Crystals of space group Immm that contain nitrogen and their calculated band gaps

The following table covers 11 crystals of space group Immm that contain nitrogen. Their band gaps are not measured values but results of r2SCAN calculations that I carried out with VASP. Before these calculations, I relaxed the crystal structures with PBE. Unlike the other columns, the mean atomic mass was not calculated but derived from the formula of each crystal.

| crystal | band gap (eV) | mean atomic mass (u) |
|---|---|---|
| YSc4GaIn2N8 | 0.3 | 42.51 |
| YAl4N5 | 2.1 | 26.69 |
| Sc2InN3 | 1.6 | 41.13 |
| Al2GaN3 | 3.1 | 27.62 |
| Sc2GaN3 | 1.3 | 33.61 |
| Sc2AlN3 | 0.9 | 26.49 |
| Zr2HfN3 | 0.0 | 67.16 |
| Zr2NbCN2 | 0.0 | 52.56 |
| Sc2BiN3 | 0.7 | 56.82 |
| YGa4N5 | 0.8 | 43.78 |
| Al2InN3 | 3.0 | 35.13 |

The band gap increases steadily along Sc2AlN3 0.9 eV, Sc2GaN3 1.3 eV, Sc2InN3 1.6 eV, where only one element changes, descending one group. Crystals with a higher mean atomic mass mostly have a smaller band gap. Al2InN3 does not fit this tendency: its mean atomic mass is higher than that of Sc2AlN3 (35.13 u against 26.49 u), yet its band gap is larger (3.0 eV against 0.9 eV). The 4 crystals that contain aluminium have a mean band gap of 2.3 eV, and the others one of 0.7 eV.